The following table holds calculated electron affinity, ionisation energy and band gap for 9 films with (100) faces. The calculations used HSE03 and were run in VASP 6.6.1. The geometries come from an earlier relaxation with PBEsol.

| crystal | crystal structure | film | electron affinity (eV) | ionisation energy (eV) | band gap (eV) |
|---|---|---|---|---|---|
| KC(100) | Immm | 7.0 Å | 1.01 | 4.6 | 3.6 |
| La2Si3N4O3(100) | P-42_1m | 11.7 Å | 1.89 | 4.6 | 2.7 |
| MgGeN2(100) | Pna2_1 | 13.8 Å | 3.11 | 5.5 | 2.4 |
| Ga3As2P(100) | Imm2 | 3.9 Å | 3.49 | 5.6 | 2.2 |
| In3As2N(100) | Imm2 | 4.0 Å | 3.49 | 5.6 | 2.1 |
| Zn5TeSe2S2(100) | Imm2 | 6.0 Å | 3.50 | 5.6 | 2.1 |
| SiGe3(100) | P-4m2 | 13.9 Å, H-capped | 3.34 | 4.7 | 1.3 |
| Hg3Te2Se(100) | I-4m2 | 9.1 Å | 4.32 | 5.3 | 1.0 |
| Al2GaSb2As(100) | Imm2 | 6.4 Å | 4.81 | 5.3 | 0.5 |

The band gap and the electron affinity mostly move in opposite directions: crystals with a larger band gap usually show a smaller electron affinity. The tendency does not hold for Ga3As2P(100) and SiGe3(100). Although Ga3As2P(100) has a larger band gap (2.2 eV, compared with 1.3 eV), its electron affinity is larger: 3.49 eV against 3.34 eV. With 3.6 eV, KC(100) has the largest band gap of all, while the band gap of Al2GaSb2As(100), 0.5 eV, is the smallest in the table.